## Density and volume per atom of crystals of 5 elements

For 9 crystals of 5 elements, the density and volume per atom given below were obtained from PBE calculations carried out in the unnamed code. Of the quantities in the table, the mean atomic mass alone is fixed by the formula and is not a calculated result.

| crystal | density (g/cm³) | mean atomic mass (u) | volume per atom (Å³) |
|---|---|---|---|
| NiPdIrWMo (P3m1) | 14.1 | 127 | 15.0 |
| BaSrInSbO6 (F-43m) | 6.4 | 56 | 14.4 |
| KBaLaWO6 (F-43m) | 6.1 | 60 | 16.2 |
| Al2Ga2TlB5Sb10 (P1) | 5.7 | 83 | 24.2 |
| Zn2Be5Cd2HgTe10 (Cm) | 5.6 | 94 | 27.6 |
| NaLaMnMoO6 (P-1) | 5.6 | 41 | 12.2 |
| Ba2MgAlC6N6 (Fm-3m) | 2.7 | 30 | 18.6 |
| Rb2MgGaC6N6 (Fm-3m) | 2.1 | 26 | 20.4 |
| H4C6NClO2 (P1) | 1.3 | 11 | 14.1 |

Among these crystals, NiPdIrWMo has the highest density (14.1 g/cm³) and H4C6NClO2 the lowest density (1.3 g/cm³). Mean atomic mass and density are positively correlated in this set: crystals whose mean atomic mass is higher mostly have a higher density. The trend does not hold for Zn2Be5Cd2HgTe10 and BaSrInSbO6. Although the mean atomic mass of Zn2Be5Cd2HgTe10, 94 u, is higher than that of BaSrInSbO6, 56 u, the density of Zn2Be5Cd2HgTe10 (5.6 g/cm³) is lower than that of BaSrInSbO6 (6.4 g/cm³). The lower density of Zn2Be5Cd2HgTe10 compared with BaSrInSbO6, despite its heavier atoms, follows from its volume per atom of 27.6 Å³, against 14.4 Å³. Density being mean atomic mass over volume per atom, no other factor is involved. Separating the 3 crystals that contain carbon from the others gives mean densities of 2.0 g/cm³ and 7.2 g/cm³, respectively.